## Results for crystals that contain iron: maximum atomic spin moment, maximum zone-centre phonon frequency without LO shift and minimum optical phonon frequency

Using the unnamed code at the r2SCAN level, we calculated the maximum atomic spin moment, maximum zone-centre phonon frequency without LO shift and minimum optical phonon frequency of 10 crystals that contain iron. The results are tabulated below. The mean atomic mass is derived from the formula alone and is included for reference.

| crystal | mean atomic mass (u) | max. spin moment of an atom (μB) | max. phonon at Γ, no LO shift (cm⁻¹) | min. optical phonon at Γ (cm⁻¹) |
|---|---|---|---|---|
| Fe2PtPb (F-43m) | 128 | 3.17 | 168.04 | 122 |
| FeSb (P6/mmm) | 89 | 2.76 | 221.60 | 66 |
| FeNiPt2 (P4/mmm) | 126 | 3.48 | 230.01 | 102 |
| GaFe2Co (F-43m) | 60 | 2.78 | 279.94 | 209 |
| V2AlFe3 (P4/mmm) | 49 | 1.85 | 400.24 | 155 |
| MgFeF4 (Cmmm) | 26 | 3.44 | 511.19 | 67 |
| MnFeF6 (R-3) | 28 | 4.11 | 590.77 | −403 |
| CrFeO3 (R-3) | 31 | 3.77 | 656.61 | 180 |
| Ba2TaFeO6 (Fm-3m) | 61 | 4.09 | 787.77 | 126 |
| FeBO3 (R-3c) | 23 | 4.03 | 1219.68 | 202 |

Sorting the table by maximum atomic spin moment shows the maximum zone-centre phonon frequency without LO shift generally increasing as well, with some exceptions. The tendency does not hold for Fe2PtPb and V2AlFe3. The maximum atomic spin moment is 3.17 μB for Fe2PtPb and 1.85 μB for V2AlFe3, while the maximum zone-centre phonon frequency without LO shift is 168.04 cm⁻¹ and 400.24 cm⁻¹ respectively, so the maximum zone-centre phonon frequency without LO shift of Fe2PtPb is lower. Averaged over the 3 crystals that contain oxygen, the maximum atomic spin moment is 3.96 μB. The remaining crystals average 3.08 μB.

A negative value in the table denotes an imaginary frequency, which indicates that the structure is not stable in this form.